Here you find 11 crystals of space group I4/mmm with their longitudinal speed of sound, minimum optical phonon frequency and mean nearest-neighbour distance, all calculated with PET-OMAD-S using UPET.

| crystal | longitudinal speed of sound (km/s) | min. optical phonon at Γ (cm⁻¹) | mean nearest-neighbour distance (Å) |
|---|---|---|---|
| HfH2 | 4.08 | 1101 | 2.03 |
| Re2Si | 5.41 | 167 | 2.55 |
| Ti2Ag | 4.63 | 117 | 2.80 |
| TiH2 | 6.43 | 1163 | 1.89 |
| ScNi2Si2 | 6.44 | 165 | 2.38 |
| Al4Ag3 | 4.70 | 59 | 2.80 |
| TlPd3 | 3.99 | 108 | 2.80 |
| ZrNi2Si2 | 6.27 | 165 | 2.38 |
| Hf2NbC3 | 6.40 | 125 | 2.25 |
| ZrH2 | 5.23 | 1066 | 2.06 |
| TaAl2Ru | 5.19 | 115 | 2.72 |

A higher minimum optical phonon frequency tends to come with a smaller mean nearest-neighbour distance here, although the pattern is not strict. Among the exceptions I count Re2Si and Hf2NbC3. Here the crystal with the higher minimum optical phonon frequency, Re2Si (167 cm⁻¹ against 125 cm⁻¹), has the larger mean nearest-neighbour distance (2.55 Å against 2.25 Å). Take the series TiH2 1163 cm⁻¹, ZrH2 1066 cm⁻¹, HfH2 1101 cm⁻¹. One element goes down its group step by step, yet the minimum optical phonon frequency does not change in one direction.